**Calculated values of band gap and electron affinity for films that contain hafnium**

Using Quantum ESPRESSO, we computed the band gap and electron affinity of 9 films that contain hafnium at the LDA level. The results are listed in the table. The crystal structures used in these calculations had been relaxed beforehand with PBEsol.

| crystal | crystal structure | film | band gap (eV) | electron affinity (eV) |
|---|---|---|---|---|
| HfO2(100) | rutile | 9.6 Å | 4.2 | 3.8 |
| ZrHfO4(100) | Pmmn | 7.1 Å | 3.5 | 2.7 |
| HfTiO4(010) | P2_12_12 | 10.1 Å | 2.8 | 4.2 |
| Zr3Hf3S4O8(001) | – | 8 Å, S at the surface | 2.0 | 5.1 |
| Hf2Sn3O10(001) | – | 8 Å, Hf at the surface | 1.6 | 3.8 |
| Zr3Hf3Se4O8(001) | – | 8 Å, Se at the surface | 1.4 | 5.2 |
| Hf5S2O8(100) | – | 12 Å, S at the surface | 1.4 | 5.3 |
| HfTeO(11-20) | P3m1 | 8.8 Å | 1.0 | 4.7 |
| Hf5Se2O8(100) | – | 12 Å, Se at the surface | 0.2 | 5.2 |

Of all entries, the electron affinity is largest for Hf5S2O8(100), at 5.3 eV, and smallest for ZrHfO4(100), at 2.7 eV. For the majority of entries, a crystal whose electron affinity is larger than that of another has a smaller band gap. Comparing HfTiO4(010) and Hf2Sn3O10(001) shows a deviation from this behaviour, since HfTiO4(010) combines a larger electron affinity (4.2 eV against 3.8 eV) with a band gap that is larger (2.8 eV against 1.6 eV). The electron affinity of Zr3Hf3S4O8(001) (5.1 eV) is close to that of Hf5Se2O8(100) (5.2 eV), while the band gap of Zr3Hf3S4O8(001) (2.0 eV) departs clearly from that of Hf5Se2O8(100) (0.2 eV).